CP2K was used with PBE for all entries. The table holds lattice parameter c, band gap and lattice parameter b. It covers 11 crystals of space group P1 that contain nitrogen.

```
crystal        c (Å)  band gap (eV)  b (Å)
Si3GeSeN4O    5.6093            3.4   5.57
HfSiGe2N4O2   5.7393            2.8   5.72
ZrTiSi2N4O2   5.6900            2.7   5.56
TiSi2GeN4O2   5.5326            2.5   5.51
Ti2SiGeN4O2   5.7155            2.4   5.70
Y2AlGa2InN6   6.0355            2.1   6.02
Zn4Si2GeSnN8  6.4885            1.9   5.50
Si2GePbN4O2   5.6054            1.6   5.59
In6Sb2As2PN   7.5040            0.0   7.47
B4AsPN2       5.5250            0.0   5.13
ZrHf3SiCN2    7.4613            0.0   5.75
```

The lattice parameter c tends to follow the lattice parameter b. Crystals whose lattice parameter b is larger mostly have a lattice parameter c that is larger. Si2GePbN4O2 and Zn4Si2GeSnN8 break this trend. Si2GePbN4O2 has the larger lattice parameter b of the two, 5.59 Å against 5.50 Å. Yet its lattice parameter c is smaller: 5.6054 Å against 6.4885 Å. The mean lattice parameter b is 5.61 Å for the 8 crystals that contain silicon. It is 6.21 Å for the remaining ones. Band gaps from PBE are usually smaller than measured ones.